Calculations with PBE in CP2K 2026.2 provided the ionisation energy, electron affinity and minimum direct gap of 13 films that contain germanium, which are presented in the following table. All structures were first relaxed using PBEsol, and the present calculations were performed on these relaxed structures.

```
crystal,crystal structure,film,ionisation energy (eV),electron affinity (eV),minimum direct gap (eV)
SiGe2(11-20),P3m1,"4.0 Å, H-capped",5.0,2.8,2.12
Si2Ge(11-20),P3m1,"5.9 Å, H-capped",4.6,3.0,1.56
Si3Ge2Sn(010),Imm2,"4.0 Å, H-capped",4.6,3.1,1.51
SiGe(010),Imm2,"7.9 Å, H-capped",4.6,3.4,1.21
SiGeSn(100),Ima2,"6.2 Å, H-capped",4.6,3.4,1.24
SiGe4Sn(100),Imm2,"6.1 Å, H-capped",4.6,3.5,1.17
Si5Ge(010),Imm2,"17.4 Å, H-capped",4.6,3.6,1.02
Si2Ge2H(010),–,"13 Å, H-capped, H at the surface",4.4,3.9,0.68
GeSnTeSe(010),Cm,10.4 Å,4.5,4.0,0.61
Ge2BiSbTe5(010),Cm,12.1 Å,4.6,4.1,0.52
SiGe5C2(11-20),P3m1,7.2 Å,4.6,4.3,0.39
GeSe2(110),I-42d,8.1 Å,5.8,4.4,1.47
GeSnO4(100),Cmmm,6.5 Å,8.4,7.3,1.07
```

In the majority of cases, the crystals of larger minimum direct gap are those of smaller electron affinity. An exception is GeSe2(110). Its minimum direct gap (1.47 eV) is larger than that of Si5Ge(010) (1.02 eV), yet its electron affinity, 4.4 eV, is larger than the 3.6 eV of Si5Ge(010).

Another departure is seen for GeSnO4(100) relative to GeSnTeSe(010), where a larger minimum direct gap of 1.07 eV, against 0.61 eV, is accompanied by an electron affinity that is larger (7.3 eV as opposed to 4.0 eV for GeSnTeSe(010)). With a minimum direct gap of 2.12 eV, SiGe2(11-20) stands at the top of the set. SiGe5C2(11-20) stands at the bottom, with 0.39 eV.